### Lattice parameter a and maximum zone-centre phonon frequency without LO shift of crystals of space group P6_3mc

The table lists lattice parameter a and maximum zone-centre phonon frequency without LO shift for 12 crystals of space group P6_3mc, calculated at the PET-OMat-S+D3(BJ) level with UPET.

| crystal | a (Å) | max. phonon at Γ, no LO shift (cm⁻¹) |
|---|---|---|
| SnS2 | 3.6668 | 358 |
| SnSeS | 3.7547 | 322 |
| TaGaC2 | 3.4091 | 798 |
| NaFeN | 2.9964 | 632 |
| Al3As2P | 3.9518 | 457 |
| ZnS | 3.8009 | 344 |
| Ga2SeS | 3.6859 | 331 |
| GaInTe2 | 4.2041 | 240 |
| Al2SeS | 3.6437 | 474 |
| TiGeC2 | 3.2630 | 743 |
| WSeS | 3.2141 | 419 |
| In3As2P | 4.2626 | 312 |

The maximum zone-centre phonon frequency without LO shift is highest for TaGaC2, at 798 cm⁻¹, and lowest for GaInTe2, at 240 cm⁻¹. Crystals with a higher maximum zone-centre phonon frequency without LO shift mostly have a smaller lattice parameter a.

Al3As2P and Ga2SeS run against this trend. The maximum zone-centre phonon frequency without LO shift of Al3As2P is higher (457 cm⁻¹ against 331 cm⁻¹), but its lattice parameter a is larger (3.9518 Å against 3.6859 Å). Averaged over the 6 crystals that contain sulfur, the maximum zone-centre phonon frequency without LO shift is 375 cm⁻¹. The remaining crystals average 530 cm⁻¹.